## Computed formation energy and elastic constant C12 for crystals that contain lutetium

We calculated the formation energy and elastic constant C12 of 9 crystals that contain lutetium. The method was MACE-MPA-0, and the runs were done in MACE.

```
crystal    structure  formation energy (eV/atom)  C12 (GPa)
NaLu2CuO4      I-4m2                      -2.709      176.9
LuScO3          P3m1                      -3.672      147.4
La5LuO9           R3                      -3.603      114.1
LuScAl2O6       P3m1                      -3.275      106.8
LuCo2SiGe       I4mm                      -0.694       88.4
LuYAu6          R-3m                      -0.666       87.6
LuTaSi2O8      I-4m2                      -3.155       70.6
Lu3MgO         Pm-3m                      -1.247       66.5
LuYHg6          R-3m                      -0.283       48.9
```

The elastic constant C12 and the formation energy tend to go opposite ways. A higher elastic constant C12 usually comes with a lower formation energy. There can be exceptions. Compare NaLu2CuO4 with La5LuO9. The elastic constant C12 is 176.9 GPa for NaLu2CuO4 and 114.1 GPa for La5LuO9. The formation energy is -2.709 eV/atom for NaLu2CuO4 and -3.603 eV/atom for La5LuO9. So here the trend breaks, since the formation energy of NaLu2CuO4 is higher. Look at the 6 crystals that contain oxygen. On average their elastic constant C12 is 113.7 GPa. For the rest it is 75.0 GPa. In the table, NaLu2CuO4 has the highest elastic constant C12. That value is 176.9 GPa. At the other end sits LuYHg6, with 48.9 GPa.